We computed the minimum direct gaps of 12 crystals of space group P-4m2 at the PBE level in Quantum ESPRESSO 7.5, and the table gathers the values. The mean atomic mass needs no calculation beyond the formula of each crystal.

| crystal | minimum direct gap (eV) | mean atomic mass (u) |
|---|---|---|
| ZrHfSe4 | 0.4 | 97.60 |
| Zn3CdTe2Se2 | 0.7 | 90.21 |
| Cs2Ge2Br3Cl3 | 0.9 | 75.71 |
| MgHgS2 | 1.1 | 72.25 |
| ZrHfS4 | 0.9 | 66.33 |
| ZrHfO4 | 4.4 | 55.62 |
| Al2Ga4As3P3 | 1.2 | 54.21 |
| Zr2HfSnO8 | 2.4 | 50.64 |
| Hf2TiGeO8 | 1.3 | 50.46 |
| ZrSnO4 | 1.8 | 45.66 |
| ZrHfTi2O8 | 2.4 | 41.12 |
| ZrGe3O8 | 2.5 | 36.43 |

On the whole, the minimum direct gap falls as the mean atomic mass rises. One exception is given by ZrHfO4 and ZrSnO4: the mean atomic mass is higher for ZrHfO4 (55.62 u) than for ZrSnO4 (45.66 u), while the minimum direct gap is larger for ZrHfO4 (4.4 eV) than for ZrSnO4 (1.8 eV). It should be kept in mind that calculations like these do not show whether each of these crystals can be made, and some have so far existed only on paper.